### Crystals that contain germanium and their computed band gaps

For 10 crystals that contain germanium I ran HSE06 calculations in VASP 6.6.1. The table shows the resulting band gaps. The structures were relaxed beforehand with r2SCAN, not with the method used for these values. The mean atomic mass in the table is taken from the formula and is not a calculation result.

| crystal | structure | mean atomic mass (u) | band gap (eV) |
|---|---|---|---|
| ScAlGeO | R-3m | 40.1 | 0.000 |
| Ge3N4 | I-43d | 39.1 | 3.476 |
| Mg2Ge | Pnma | 40.4 | 0.000 |
| GeSn | P-3m1 | 95.7 | 0.000 |
| Si5Ge | P3m1 | 35.5 | 1.131 |
| Ge2PN3 | P2_1 | 36.4 | 1.843 |
| Si4Ge | I-4m2 | 37.0 | 1.117 |
| Ge2Sn2TeSe3 | P4/mmm | 93.4 | 0.000 |
| GeO2 | P4_12_12 | 34.9 | 5.402 |
| Cu2Ge | P4/nmm | 66.6 | 0.000 |

As a rough trend, the entries with a larger band gap have a lower mean atomic mass. I'd point to Ge3N4 and Si5Ge as one exception. The band gap is 3.476 eV for Ge3N4 and 1.131 eV for Si5Ge, while the mean atomic mass is 39.1 u for Ge3N4 and 35.5 u for Si5Ge, so the mean atomic mass of Ge3N4 is higher despite its larger band gap.